The following table summarises the transverse speed of sound, Young's modulus, elastic constant C11 and Poisson's ratio of 13 crystals that contain indium, each calculated with PET-OMat-S as implemented in UPET. The calculations do not establish that every crystal listed can be made, and some of them exist only on paper.

```
crystal        structure  transverse speed of sound (km/s)  Young's modulus (GPa)  C11 (GPa)  Poisson's ratio
InBi         zinc blende                              1.19                  25.53         36           0.3564
AlIn2Sb3            P3m1                              1.95                  49.35         68           0.2890
Al3GaInP5            R3m                              3.70                 109.67        140           0.2581
GaInP2              P3m1                              2.94                  94.06        117           0.2608
AlInP2             P-4m2                              3.23                  96.21        130           0.2745
In2Ni2Pd            P3m1                              1.87                  85.02        148           0.3663
AlIn6Sb3As4          R3m                              2.06                  56.34         76           0.2829
In8Ni2AgAu          P422                              1.25                  38.72         93           0.4016
InPt           CsCl type                              1.37                  74.41        151           0.4060
ScInPd2          Heusler                              1.92                  87.97        137           0.3760
ScIn5N6            P-4m2                              2.92                 137.12        211           0.3132
InAuPd2           P4/mmm                              1.94                 128.33        184           0.3423
InAu2Pd           P4/mmm                              1.35                  72.49        147           0.4017
```

Looking down the table, one sees that the Young's modulus mostly follows the elastic constant C11: crystals with a higher elastic constant C11 usually have a higher Young's modulus. InPt is an exception to this trend: its elastic constant C11 is higher than that of AlInP2 (151 GPa against 130 GPa), yet its Young's modulus is lower (74.41 GPa against 96.21 GPa). At the two ends of the range in Young's modulus are ScIn5N6, with 137.12 GPa, and InBi, with 25.53 GPa.